Linear thermal expansion coefficient at 300 K, transverse speed of sound and entropy at 298 K of crystals that contain boron

Let's look at 9 crystals that contain boron. We use VASP with PBEsol to calculate their linear thermal expansion coefficient at 300 K, transverse speed of sound and entropy at 298 K, and the table sums them up.

\begin{tabular}{lrrrr}
\hline
crystal & structure & linear thermal expansion at 300 K (×10⁻⁶/K) & transverse speed of sound (km/s) & entropy at 298 K (J/(K·mol of atoms)) \\
\hline
Ga2BAs3 & P3m1 & 6.00 & 3.15 & 28.15 \\
LuYCo6B4 & P6/mmm & 7.50 & 3.91 & 22.48 \\
Nb2BAs & P6\_3/mmc & 5.54 & 4.13 & 21.96 \\
InBN2 & P-4m2 & 5.49 & 4.20 & 13.78 \\
TiB & rock salt & 6.31 & 4.41 & 16.27 \\
BNO4 & I-4 & 5.76 & 5.65 & 8.38 \\
AlBPN & R3m & 3.16 & 6.22 & 10.83 \\
TiAl2B6 & R-3m & 8.11 & 6.35 & 11.47 \\
Mg3ScB8 & P6/mmm & 7.26 & 6.99 & 11.12 \\
\hline
\end{tabular}

Mg3ScB8 has the highest transverse speed of sound in the table, 6.99 km/s, and Ga2BAs3 has the lowest, 3.15 km/s. If we compare any two crystals, the one with the higher entropy at 298 K most often has the lower transverse speed of sound. Compare TiAl2B6 with BNO4. With 11.47 J/(K·mol of atoms) against 8.38 J/(K·mol of atoms), TiAl2B6 has the higher entropy at 298 K, yet its transverse speed of sound of 6.35 km/s comes out higher than the 5.65 km/s we find for BNO4.